# Overview of work function, surface energy, density of states near the Fermi level and mean nearest-neighbour distance in films with (001) faces

The following 16 films with (001) faces were calculated with PBEsol in the unnamed plane-wave code. The table gives their work function, surface energy, density of states near the Fermi level and mean nearest-neighbour distance.

| crystal | crystal structure | film | work function (eV) | surface energy (J/m²) | DOS within 0.2 eV of the Fermi level (states/eV per atom) | mean nearest-neighbour distance (Å) |
|---|---|---|---|---|---|---|
| CoRu(001) | Cmcm | 11.7 Å | 5.15 | 3.1 | 1.432 | 2.390 |
| Rh2WO6(001) | P4_2/mnm | 4.5 Å | 4.98 | 2.1 | 0.965 | 1.916 |
| BeAu(001) | P2_13 | 11.6 Å | 4.83 | 1.3 | 0.212 | 2.397 |
| CoNiSi2(001) | P2_1 | 8.8 Å | 4.77 | 1.5 | 0.494 | 2.289 |
| TiSiGe(001) | P2/c | 6.0 Å | 4.70 | 1.9 | 0.704 | 2.501 |
| NiSi(001) | Pmmn | 14.0 Å | 4.56 | 2.1 | 0.392 | 2.326 |
| PaC2(001) | I4/mmm | 9.1 Å | 4.52 | 1.7 | 0.785 | 1.674 |
| RuO2(001) | rutile | 6.2 Å | 4.46 | 2.0 | 0.572 | 1.853 |
| AuSn2(001) | Pbca | 11.8 Å | 4.35 | 0.6 | 0.435 | 2.704 |
| Mn2ZnS3(001) | Immm | 10.7 Å | 4.33 | 0.8 | 0.483 | 2.388 |
| Ag(001) | fcc | 10.1 Å | 4.32 | 1.1 | 0.257 | 2.842 |
| Ti6Al5Ga(001) | C2/m | 5.9 Å | 4.15 | 1.9 | 1.260 | 2.766 |
| ZrAg(001) | P4/nmm | 13.1 Å | 4.06 | 2.5 | 1.026 | 2.863 |
| TiSi2(001) | Fddd | 4.2 Å | 4.06 | 2.1 | 0.793 | 2.466 |
| MgHg2(001) | C2/m | 6.8 Å | 4.05 | 0.7 | 0.420 | 3.016 |
| ZrRuP(001) | Pnma | 7.3 Å | 3.51 | 2.6 | 0.891 | 2.455 |

- In general, a higher surface energy goes with a higher density of states near the Fermi level in this table.
- The tendency does not hold for NiSi(001) and PaC2(001). Although NiSi(001) has a higher surface energy (2.1 J/m² against 1.7 J/m²), its density of states near the Fermi level is lower (0.392 states/eV per atom against 0.785 states/eV per atom).
- Averaged over the 3 crystals that contain ruthenium, the density of states near the Fermi level is 0.965 states/eV per atom. For the rest of the table the mean is 0.633 states/eV per atom.